## Comparing volume per atom, Debye temperature and maximum zone-centre phonon frequency without LO shift among crystals of space group P6_3mc

The table summarizes PBEsol results from the unnamed code for the volume per atom, Debye temperature and maximum zone-centre phonon frequency without LO shift of 16 crystals of space group P6_3mc.

\begin{tabular}{lrrr}
\hline
crystal & volume per atom (Å³) & elastic Debye temperature (K) & max. phonon at Γ, no LO shift (cm⁻¹) \\
\hline
AlGaInSb3 & 30.8 & 229 & 309.89 \\
ZnHgSe2 & 25.4 & 189 & 225.05 \\
LiLaGe & 22.7 & 313 & 403.29 \\
LaAuSi & 22.6 & 258 & 287.98 \\
ZnHgS2 & 22.1 & 226 & 328.99 \\
AlGaInP3 & 21.9 & 386 & 445.03 \\
LiYGe & 19.4 & 421 & 462.86 \\
ScCdGe & 19.1 & 266 & 228.80 \\
LiScGe & 16.6 & 496 & 505.34 \\
ZrTaAlC & 15.4 & 496 & 637.13 \\
HfNiGe & 15.2 & 384 & 262.63 \\
TaNiGe & 14.1 & 379 & 273.41 \\
Zr2Mo2SiC3 & 12.6 & 635 & 648.62 \\
NbSiC2 & 12.2 & 588 & 705.49 \\
WSiC2 & 11.5 & 541 & 781.31 \\
Mg2Pt3O8 & 11.3 & 380 & 658.62 \\
\hline
\end{tabular}

Looking down the table, the crystals with a higher Debye temperature mostly show a higher maximum zone-centre phonon frequency without LO shift as well. HfNiGe does not fit this tendency: its Debye temperature is higher than that of ZnHgS2 (384 K against 226 K), yet its maximum zone-centre phonon frequency without LO shift is lower (262.63 cm⁻¹ against 328.99 cm⁻¹). The Debye temperature of HfNiGe, 384 K, is close to that of Mg2Pt3O8, 380 K. Their maximum zone-centre phonon frequency without LO shift values, however, are clearly apart (262.63 cm⁻¹ for HfNiGe and 658.62 cm⁻¹ for Mg2Pt3O8).